# Calculated volume per atom, formation energy and maximum atomic spin moment of crystals that contain selenium

The volume per atom, formation energy and maximum atomic spin moment of 16 crystals that contain selenium are given in the table below. None of these values is measured: each was calculated with PBE+U in VASP 6.6.1.

| crystal | volume per atom (Å³) | formation energy (eV/atom) | max. spin moment of an atom (μB) |
|---|---|---|---|
| Ni2Se3O8 (C2/c) | 14.5 | -1.27 | 1.8 |
| EuLu2Se4 (Pnma) | 26.8 | -2.19 | 6.7 |
| NaVSeO4 (P-3m1) | 13.8 | -1.53 | 2.7 |
| MnSeO3F (P2_1/c) | 13.5 | -1.81 | 3.9 |
| Fe3PbSeO8 (Fdd2) | 13.6 | -1.29 | 4.2 |
| Cr2CuSe2O10 (C2/m) | 15.6 | -1.33 | 2.7 |
| CsGd2Ag3Se5 (Cmcm) | 27.4 | -1.34 | 6.9 |
| GdIn8TlSe6 (I4/m) | 29.6 | -0.70 | 6.9 |
| Mn2SeO4 (Fddd) | 13.3 | -1.42 | 4.6 |
| CsGdZnSe3 (Cmcm) | 31.9 | -1.65 | 6.9 |
| YVSe2O8 (Aem2) | 13.6 | -2.17 | 0.0 |
| Mn2Se3O9 (P6_3/m) | 16.1 | -1.48 | 4.2 |
| Ni3SeO6 (P2_1/c) | 9.9 | -1.12 | 1.8 |
| YCrSeO6 (P-31c) | 11.8 | -2.32 | 2.9 |
| EuMnSe2 (Pnma) | 29.2 | -1.42 | 6.7 |
| Ba4Co6SeO16 (Fmm2) | 18.3 | -1.94 | 2.9 |

The volume per atom is largest for CsGdZnSe3, at 31.9 Å³, and smallest for Ni3SeO6, at 9.9 Å³. On the whole, crystals with a larger maximum atomic spin moment also have a larger volume per atom, although the pattern is not perfect. Mn2SeO4 goes against this. Its maximum atomic spin moment is larger than that of Cr2CuSe2O10 (4.6 μB against 2.7 μB), yet its volume per atom is smaller (13.3 Å³ against 15.6 Å³). Averaged over the 11 crystals that contain oxygen, the volume per atom is 14.0 Å³, compared with 29.0 Å³ for the rest.